The maximum gap near the Fermi level, outward shift of the neighbours and maximum shift of a host atom of point defects in crystals that contain sulfur

With PBEsol in GPAW 26.7.0, the maximum gap near the Fermi level, outward shift of the neighbours and maximum shift of a host atom were calculated for 9 point defects in crystals that contain sulfur, and the table collects the results.

| crystal | crystal structure | defect | max. gap near the Fermi level (eV) | mean outward shift of neighbours (Å) | max. shift of a host atom (Å) |
|---|---|---|---|---|---|
| Ge2SeS | – | Se-on-Ge antisite (next to 2 S and 1 Se), sheet, cell of 32 atoms | 0.44 | 0.1 | 0.5 |
| MgZn2BeS4 | R3m | Zn vacancy (site 1 of 2), cell of 31 atoms | 2.66 | -0.1 | 0.2 |
| Zn2SeS | P-4m2 | Zn-on-S antisite, cell of 32 atoms | 1.15 | 0.1 | 0.2 |
| Cu6Hg3As4S12 | R3 | Hg-on-As antisite (site 2 of 2), cell of 25 atoms | 0.28 | 0.3 | 0.4 |
| Cd5HgS6 | Cm | Cd vacancy (site 3 of 5), cell of 23 atoms | 0.88 | -0.1 | 0.1 |
| PtSeS | – | Pt-on-S antisite, sheet, cell of 36 atoms | 1.39 | 0.0 | 0.0 |
| W2SnSe2S4 | – | Sn-on-Se antisite (8-fold site), sheet, cell of 27 atoms | 0.22 | -0.1 | 0.6 |
| HfSeS | – | Hf vacancy, sheet, cell of 35 atoms | 0.77 | 0.1 | 0.3 |
| WSeS | – | W-on-S antisite, sheet, cell of 36 atoms | 0.79 | 0.0 | 0.1 |

Where the maximum gap near the Fermi level is larger, the maximum shift of a host atom is mostly smaller. An exception is the Zn vacancy in MgZn2BeS4: its maximum gap near the Fermi level is larger than that of the Cd vacancy in Cd5HgS6 (2.66 eV against 0.88 eV), yet its maximum shift of a host atom is larger (0.2 Å against 0.1 Å). The comparison of the Zn-on-S antisite in Zn2SeS with the W-on-S antisite in WSeS runs counter to the tendency as well: a larger maximum gap near the Fermi level, 1.15 eV as opposed to 0.79 eV, goes with a maximum shift of a host atom that is larger, 0.2 Å as opposed to 0.1 Å. At the extremes of maximum gap near the Fermi level stand the Zn vacancy in MgZn2BeS4 with 2.66 eV and the Sn-on-Se antisite in W2SnSe2S4 with 0.22 eV.